# Calculated ionisation energy, electron affinity and band gap of films that contain strontium

This table collects the calculated ionisation energy, electron affinity and band gap of 6 films that contain strontium. All values come from PBEsol calculations carried out in SIESTA. The structures used had previously been relaxed with HSE06.

| crystal | crystal structure | film | ionisation energy (eV) | electron affinity (eV) | band gap (eV) |
|---|---|---|---|---|---|
| Sr2MgSb2(100) | Cmc2_1 | 9.5 Å | 3.339 | 2.607 | 0.73 |
| SrSnO3(001) | Pnma | 5.7 Å | 4.614 | 2.565 | 2.05 |
| SrZn2P2(11-20) | P-3m1 | 4.0 Å | 4.059 | 2.319 | 1.74 |
| Sr3Al2O6(101) | I4/mmm | 7.4 Å | 4.439 | 1.927 | 2.51 |
| Sr5TeSe4(001) | I4/m | 9.4 Å | 4.337 | 1.866 | 2.47 |
| Sr2NF(001) | Fd-3m | 13.2 Å | 1.688 | 0.315 | 1.37 |

The ionisation energies and band gaps broadly rise together: crystals with a higher ionisation energy mostly show a larger band gap. One departure from the tendency involves Sr2MgSb2(100) and Sr2NF(001). Although Sr2MgSb2(100) has the higher ionisation energy of the two, at 3.339 eV against 1.688 eV, its band gap of 0.73 eV is smaller than the 1.37 eV of Sr2NF(001). The ionisation energy ranges from 1.688 eV for Sr2NF(001) to 4.614 eV for SrSnO3(001).